Table of mean nearest-neighbour distance, surface energy and band gap: films with (100) faces that contain oxygen

Using the unnamed code, the mean nearest-neighbour distance, surface energy and band gap of 8 films with (100) faces that contain oxygen were calculated with r2SCAN+D4. The results are set out in the table below.

```
crystal	crystal structure	film	mean nearest-neighbour distance (Å)	surface energy (J/m²)	band gap (eV)
ThSiO4(100)	I4_1/amd	10.7 Å	1.744	1.04	4.93
LaInO(100)	P4/nmm	4.0 Å	2.466	0.84	0.00
Ba2Cu2O3(100)	C2/m	6.5 Å	1.970	0.62	2.03
Ba2Sr2P2O(100)	I4/mmm	7.2 Å	2.760	0.97	0.00
MgZn4O5(100)	C2/m	8.7 Å	1.974	2.48	0.00
KAg2AsO4(100)	I-42m	8.8 Å	1.961	0.52	1.10
LaBiTeO2(100)	I4mm	4.0 Å	2.347	0.73	1.92
Zn2GaNO2(100)	Cmc2_1	9.6 Å	1.905	1.14	1.90
```

The surface energy ranges from 0.52 J/m² for KAg2AsO4(100) to 2.48 J/m² for MgZn4O5(100). In this table, band gap and surface energy show no clear relation to each other.